# Maximum zone-centre phonon frequency without LO shift, transverse speed of sound and shear modulus for crystals of space group P2/m: calculated values

For 14 crystals of space group P2/m, we calculated maximum zone-centre phonon frequency without LO shift, transverse speed of sound and shear modulus with MACE-MPA-0 as implemented in MACE 0.3.16, and the results are collected below.

| crystal | max. phonon at Γ, no LO shift (cm⁻¹) | transverse speed of sound (km/s) | shear modulus (GPa) |
|---|---|---|---|
| AgAuRh2 | 196.0 | 2.150 | 62 |
| Nb5W | 200.4 | 1.623 | 26 |
| Y2Sc2AlInAs6 | 216.9 | 2.489 | 33 |
| NbMo3 | 244.9 | 3.205 | 100 |
| Fe2CoNi | 245.3 | 2.469 | 51 |
| Fe3Co2Ni | 254.7 | 3.100 | 78 |
| ZnGaFe6 | 258.8 | 2.796 | 61 |
| NaV2S4 | 331.3 | 2.471 | 19 |
| Al5Co | 334.4 | 3.052 | 34 |
| Ru5Si3Ge2 | 342.3 | 3.307 | 102 |
| Y6ScInN8 | 558.5 | 4.309 | 110 |
| HfTiV2N4 | 572.0 | 3.710 | 114 |
| LuSc2InN4 | 595.5 | 4.288 | 137 |
| TaNb2VO8 | 690.7 | 3.159 | 62 |

- The transverse speed of sound runs from 1.623 km/s for Nb5W up to 4.309 km/s for Y6ScInN8.
- If you compare crystals two at a time, the one with the higher shear modulus mostly also has the higher transverse speed of sound.
- The tendency does not hold for AgAuRh2 compared with Al5Co. Although the shear modulus of AgAuRh2 is higher, at 62 GPa against 34 GPa, its transverse speed of sound of 2.150 km/s is lower than the 3.052 km/s of Al5Co.
- Y2Sc2AlInAs6 and Fe2CoNi form one more exception. Although Fe2CoNi has the higher shear modulus (51 GPa, compared with 33 GPa for Y2Sc2AlInAs6), the transverse speed of sound of Fe2CoNi is lower, at 2.469 km/s against 2.489 km/s.